### Table of band gap and formation energy: crystals of space group P-43m

Here are the band gap and formation energy of 8 crystals of space group P-43m. None of these values is taken from experiment: each comes from my own PBEsol calculation in VASP 6.6.1.

```
crystal    band gap (eV)  formation energy (eV/atom)
Cd4Te3Se             0.5                     -0.4139
Zn4Te3Se             1.0                     -0.4508
Li4Zn4PN3            0.0                     -0.3085
SiGe4Sn3             0.0                      0.0533
Ca4H3F5              4.7                     -2.6895
K3Li5S4              2.7                     -1.0335
Hg4Te3Se             0.0                     -0.1509
Cu3BiS4              0.0                     -0.2359
```

Among these crystals, the formation energy of SiGe4Sn3 is highest, at 0.0533 eV/atom, while that of Ca4H3F5 is lowest, at -2.6895 eV/atom. Crystals with a larger band gap mostly have a lower formation energy. When I follow one element down its group, the formation energy increases without exception: Zn4Te3Se -0.4508 eV/atom, Cd4Te3Se -0.4139 eV/atom, Hg4Te3Se -0.1509 eV/atom.

PBEsol usually underestimates band gaps compared with measurement.